# The maximum zone-centre phonon frequency without LO shift and elastic constant C11 of crystals of space group I4/mmm

The table lists the maximum zone-centre phonon frequency without LO shift and elastic constant C11 of 8 crystals of space group I4/mmm, calculated with PBEsol in the unnamed plane-wave code.

```
crystal     max. phonon at Γ, no LO shift (cm⁻¹)  C11 (GPa)
SrGe4                                      189.8     116.55
HfTaGe                                     238.9     213.08
ThRu2Sn2                                   262.6     161.31
NbAl3                                      359.6     257.72
TaAl3                                      360.3     259.90
Al4Co2AgRu                                 377.4     301.85
Sc2GaC2                                    693.5     243.56
YAl4N5                                     831.4     425.64
```

Among the crystals listed, YAl4N5 has the highest maximum zone-centre phonon frequency without LO shift, at 831.4 cm⁻¹, and SrGe4 the lowest maximum zone-centre phonon frequency without LO shift, at 189.8 cm⁻¹. In most pairs of crystals, the one whose elastic constant C11 is higher also has the higher maximum zone-centre phonon frequency without LO shift. One departure from the trend concerns TaAl3 and Sc2GaC2. The elastic constant C11 is 259.90 GPa for TaAl3 and 243.56 GPa for Sc2GaC2, while the maximum zone-centre phonon frequency without LO shift is 360.3 cm⁻¹ and 693.5 cm⁻¹ respectively, so the maximum zone-centre phonon frequency without LO shift of TaAl3 is lower.